### Crystals of three elements: calculated density and mean nearest-neighbour distance

The table below lists the calculated density and mean nearest-neighbour distance of 19 crystals of three elements. All values were obtained with HSEsol+SOC in the unnamed plane-wave code.

\begin{tabular}{lrrr}
\hline
crystal & structure & density (g/cm³) & mean nearest-neighbour distance (Å) \\
\hline
NaInS2 & I-42d & 3.232 & 2.52 \\
LiInS2 & I-42d & 3.482 & 2.42 \\
Si5SnN8 & Pm & 3.956 & 1.74 \\
ZnGeP2 & I-42d & 4.236 & 2.33 \\
Sr4CaO5 & I4/m & 4.888 & 2.47 \\
InAgS2 & I-42d & 4.998 & 2.47 \\
BaAsF & Cmcm & 5.480 & 2.56 \\
Ge5SnN8 & Pm & 5.534 & 1.83 \\
Ba4CaO5 & I4/m & 5.832 & 2.54 \\
ScHfAl & P4/nmm & 6.407 & 2.93 \\
InAuS2 & I-42d & 6.721 & 2.47 \\
ScHfSn & P4/nmm & 8.328 & 2.98 \\
ScHfSb & P4/nmm & 8.608 & 2.92 \\
Ta2Al3Ni & P6\_3/mmc & 9.694 & 2.56 \\
Ta2Al3Rh & P6\_3/mmc & 10.137 & 2.60 \\
CuPd2Sn & Pmmm & 10.948 & 2.72 \\
Ta2Al3Ir & P6\_3/mmc & 11.759 & 2.62 \\
VPdPt & Pmmn & 14.185 & 2.63 \\
VPdPt & Pmmm & 14.209 & 2.65 \\
\hline
\end{tabular}

Of all the entries, ScHfSn reaches the largest mean nearest-neighbour distance, 2.98 Å, whereas Si5SnN8 shows the smallest, 1.74 Å. As a rule, though not without exceptions, a higher density goes along with a larger mean nearest-neighbour distance in this set. The trend does not hold for Ge5SnN8 and NaInS2. Although the density of Ge5SnN8, 5.534 g/cm³, is higher than that of NaInS2, 3.232 g/cm³, its mean nearest-neighbour distance is smaller, at 1.83 Å against 2.52 Å. With an almost equal density, 5.480 g/cm³ for BaAsF and 5.534 g/cm³ for Ge5SnN8, the two crystals still differ clearly in their mean nearest-neighbour distance: 2.56 Å against 1.83 Å.